# Computed Fermi velocity and density of states near the Fermi level for crystals of two elements

For 12 crystals of two elements, the table gives the Fermi velocity and density of states near the Fermi level obtained from PBEsol calculations in VASP. Relaxation of the crystal structures had been done beforehand with PBE.

```
crystal,mean Fermi velocity (×10⁵ m/s),DOS within 0.2 eV of the Fermi level (states/eV per atom)
MgIn (P4/mmm),12.551,0.4
MgCu2 (I4/mmm),10.490,0.3
SnPb3 (R3m),7.278,0.3
CaSi2 (CdI2 type),6.447,0.2
WMo (CsCl type),5.750,0.5
ZrH2 (I4/mmm),4.172,0.2
CoAg (R-3m),3.204,1.1
FeRh (CsCl type),2.960,1.0
Fe3Pt (Cu3Au type),2.917,1.1
Ca2P (R-3m),2.916,0.6
CoAu (P4/mmm),2.846,1.3
FeGe (P6_3/mmc),2.663,1.1
```

- On average, the density of states near the Fermi level is 1.1 states/eV per atom for the 3 crystals that contain iron and 0.5 states/eV per atom for the rest.
- The density of states near the Fermi level and the Fermi velocity tend to move in opposite directions: crystals with a higher density of states near the Fermi level mostly show a lower Fermi velocity.
- With a density of states near the Fermi level of 0.4 states/eV per atom, MgIn exceeds ZrH2 (0.2 states/eV per atom) in this respect, yet the Fermi velocity of MgIn, 12.551 ×10⁵ m/s, is higher than that of ZrH2, 4.172 ×10⁵ m/s.